For 19 films with (111) faces, mean nearest-neighbour distance and surface energy were calculated with CHGNet 0.3.0 in the chgnet package, and the table gives the results.

\begin{tabular}{lrrrr}
\hline
crystal & crystal structure & film & mean nearest-neighbour distance (Å) & surface energy (J/m²) \\
\hline
Mo(111) & bcc & 12.8 Å & 2.6341 & 2.40 \\
Fe(111) & bcc & 12.2 Å & 2.4027 & 1.72 \\
FeNi3(111) & Cu3Au type & 4.0 Å & 2.4737 & 1.50 \\
Cs2PtI6(111) & Fm-3m & 6.5 Å & 3.0074 & 0.02 \\
Co(111) & fcc & 16.0 Å & 2.4433 & 1.34 \\
Ni(111) & fcc & 8.0 Å & 2.4627 & 1.72 \\
Pd3Sn(111) & Cu3Au type & 13.8 Å & 2.8056 & 0.64 \\
MgAg3(111) & Cu3Au type & 9.6 Å & 2.8975 & 0.37 \\
Sn(111) & fcc & 8.2 Å & 3.2990 & 0.21 \\
Au(111) & fcc & 9.6 Å & 2.8785 & 0.36 \\
K2S(111) & antifluorite & 4.3 Å & 3.2940 & 0.12 \\
ScPt3(111) & Cu3Au type & 4.6 Å & 2.7391 & 0.99 \\
Cu2O(111) & Pn-3m & 7.5 Å & 1.8306 & 0.51 \\
Ir(111) & fcc & 11.1 Å & 2.6948 & 1.64 \\
YSn3(111) & Cu3Au type & 10.7 Å & 3.1935 & 0.33 \\
Ni3Sn(111) & Cu3Au type & 4.2 Å & 2.4732 & 1.11 \\
FePd3(111) & Cu3Au type & 8.8 Å & 2.6119 & 0.85 \\
Tb3Al(111) & Cu3Au type & 5.5 Å & 3.1674 & 0.56 \\
Ni3Pd(111) & Cu3Au type & 6.3 Å & 2.5177 & 1.44 \\
\hline
\end{tabular}

Mo(111) has the highest surface energy in the table, 2.40 J/m². The lowest belongs to Cs2PtI6(111), with 0.02 J/m². As a rule, though not in every case, the crystals with a higher surface energy have a smaller mean nearest-neighbour distance. An exception is Ir(111). Its surface energy, 1.64 J/m², is higher than that of Cu2O(111), 0.51 J/m², but its mean nearest-neighbour distance, 2.6948 Å, is larger than the 1.8306 Å of Cu2O(111). The tendency likewise fails for Mo(111) against Co(111): a higher surface energy (2.40 J/m² against 1.34 J/m²) goes with a larger mean nearest-neighbour distance (2.6341 Å against 2.4433 Å). Split by whether they contain nickel, the crystals give mean surface energies of 1.44 J/m² for the 4 that do and 0.80 J/m² for the others.